Each row of the table is one of 9 films with (001) faces that contain tin, and the columns give the surface energy, band gap and mean nearest-neighbour distance. These values were obtained by calculation with r2SCAN in VASP 6.6.1.

| crystal | crystal structure | film | surface energy (J/m²) | band gap (eV) | mean nearest-neighbour distance (Å) |
|---|---|---|---|---|---|
| HfSnO4(001) | P2_1/m | 13.6 Å | 1.364 | 2.8 | 2.05 |
| GeSnO4(001) | I4_1/a | 10.7 Å | 0.659 | 1.9 | 1.86 |
| SnO2(001) | Fd-3m | 4.5 Å | 1.020 | 1.8 | 2.04 |
| SnSe(001) | rock salt | 12.0 Å | 0.098 | 0.9 | 2.71 |
| PtSnSe(001) | P2_13 | 6.4 Å | 0.423 | 0.8 | 2.53 |
| Sn(001) | I4_1/amd | 4.0 Å | 0.525 | 0.0 | 2.96 |
| PtSn4(001) | Ccce | 6.4 Å | 0.620 | 0.0 | 2.65 |
| NiAuSn(001) | I4/mmm | 18.8 Å | 0.750 | 0.0 | 2.67 |
| CuAgAu2Sn2(001) | Immm | 13.5 Å | 0.722 | 0.0 | 2.79 |

In this table, mean nearest-neighbour distance and band gap tend to pull against each other, with a larger mean nearest-neighbour distance in most cases pairing with a smaller band gap. Not every pair follows this rule. SnSe(001) has a larger mean nearest-neighbour distance than PtSn4(001) (2.71 Å against 2.65 Å), yet its band gap is larger: 0.9 eV against 0.0 eV. For mean nearest-neighbour distance, the table runs from 1.86 Å for GeSnO4(001) up to 2.96 Å for Sn(001).